Computed minimum direct gaps across crystals that contain mercury

Below are 8 crystals that contain mercury with their minimum direct gaps, as calculated in VASP 6.6.1 with HSEsol. These calculations start from structures that had already been relaxed with PBE+D3(BJ). Keep in mind that the mean atomic mass is worked out from the formula alone.

| crystal | structure | minimum direct gap (eV) | mean atomic mass (u) |
|---|---|---|---|
| CdHgI4 | P-4m2 | 2.31 | 137 |
| HgPbTeSe | P6_3mc | 0.99 | 154 |
| HgSe | P3_221 | 1.23 | 140 |
| CdHgBr4 | P-4m2 | 2.72 | 105 |
| HgS | zinc blende | 0.29 | 116 |
| CdHgCl4 | C2/m | 3.75 | 76 |
| Hg6Si2O7 | C2/m | 2.52 | 91 |
| HgS | P3_221 | 2.08 | 116 |

In terms of minimum direct gap, HgS (zinc blende) sits at the low end with 0.29 eV and CdHgCl4 at the high end with 3.75 eV. There is a rough trend that the minimum direct gap is smaller where the mean atomic mass is higher.

HgSe and HgS (zinc blende) do not follow this. The mean atomic mass of HgSe is higher (140 u versus 116 u), but its minimum direct gap of 1.23 eV is larger than the 0.29 eV of HgS (zinc blende). Looking at the 3 crystals that contain cadmium, their minimum direct gap averages 2.93 eV. The other crystals average 1.42 eV.